Mean nearest-neighbour distance, density of states near the Fermi level and density for a set of crystals of four elements

Calculated with PBEsol in VASP, the mean nearest-neighbour distance, density of states near the Fermi level and density of 15 crystals of four elements are summarized in the following table. Mean atomic masses were taken from the formulas and are not results of the calculations. It should be kept in mind that calculations of this kind say nothing about whether all of these crystals can be made. Several exist only on paper.

```
crystal       structure  mean nearest-neighbour distance (Å)  mean atomic mass (u)  DOS within 0.2 eV of the Fermi level (states/eV per atom)  density (g/cm³)
Zr4AlInN2         P-6m2                               2.4463                  66.8                                                        0.4             6.70
In2Ag2Au3Sn3       C2/m                               2.7851                 139.2                                                        0.4            10.25
Li2NbAuO4         P-6m2                               1.9962                  46.0                                                        0.2             5.69
Ti2V2CN           I-4m2                               1.9781                  37.3                                                        0.6             5.28
Sr2PtS2O2        I4/mmm                               2.3424                  66.6                                                        0.6             6.28
HfCdCu2O4          I4mm                               2.0561                  60.2                                                        0.3             8.42
Co2Ni2GePb         P3m1                               2.3801                  85.8                                                        0.9            10.99
TiNbSi3Ge            C2                               2.5537                  49.6                                                        0.3             5.69
NiAg2PdSn4        P-3m1                               2.6597                 107.0                                                        0.4             8.82
Hg4TeSeS2          Fmm2                               2.6659                 134.1                                                        0.5             9.09
Li2CdSi2Sn          R3m                               2.6030                  50.2                                                        0.2             4.22
Zn2AuIrGe2          R3m                               2.5285                 110.9                                                        0.4            10.46
BaCoNiAs2         I-4m2                               2.5274                  81.0                                                        1.0             6.98
Ba2NbSiS6         P-3m1                               2.5260                  58.8                                                        0.3             4.50
YMg2PO2          I4/mmm                               2.2065                  33.4                                                        0.0             3.78
```

With few exceptions, the mean atomic mass is higher where the density is higher. For Co2Ni2GePb and Hg4TeSeS2, the trend does not hold: the density is 10.99 g/cm³ for Co2Ni2GePb and 9.09 g/cm³ for Hg4TeSeS2, whereas the mean atomic mass is 85.8 u and 134.1 u, respectively, so the mean atomic mass of Co2Ni2GePb is lower. Although its atoms are heavier, Hg4TeSeS2 is the less dense of the two because they take up more room: 24.492 Å³ per atom against 12.967 Å³ for Co2Ni2GePb. Since density is mean atomic mass over volume per atom, the larger volume outweighs the higher mass. Co2Ni2GePb shows the highest density in the set, 10.99 g/cm³, and YMg2PO2 the lowest, 3.78 g/cm³.